# Crystals that contain chlorine: band gaps

We calculated band gaps for 14 crystals that contain chlorine with PBE, using SIESTA, and put the results in the table below. The mean atomic mass follows directly from the chemical formula, so no calculation was needed for it.

| crystal | structure | band gap (eV) | mean atomic mass (u) |
|---|---|---|---|
| CuAu2Br2Cl | P3m1 | 0.0 | 109 |
| Cu2PbP2Cl2 | Fmm2 | 0.0 | 67 |
| MnCrTl2Cl6 | P4/mmm | 0.0 | 73 |
| Rb2AgBiCl6 | P4/mmm | 0.0 | 70 |
| Li2CoCl4 | Cmmm | 0.2 | 31 |
| Na3VP2Cl2 | Fmm2 | 0.6 | 32 |
| ZnGaS2Cl | P2/m | 0.9 | 47 |
| LiNiClO6 | P312 | 1.0 | 22 |
| Cs2PbCl6 | Fm-3m | 1.3 | 76 |
| AgCl | P6_3/mmc | 1.5 | 72 |
| Na6IClO2 | P4/mmm | 2.1 | 33 |
| LaYCl6 | P-6 | 3.8 | 55 |
| K3BrCl2 | P-6m2 | 4.4 | 45 |
| Cs3RbCl4 | I4/mmm | 5.3 | 78 |

Sorting by mean atomic mass doesn't put band gap in any recognisable order here.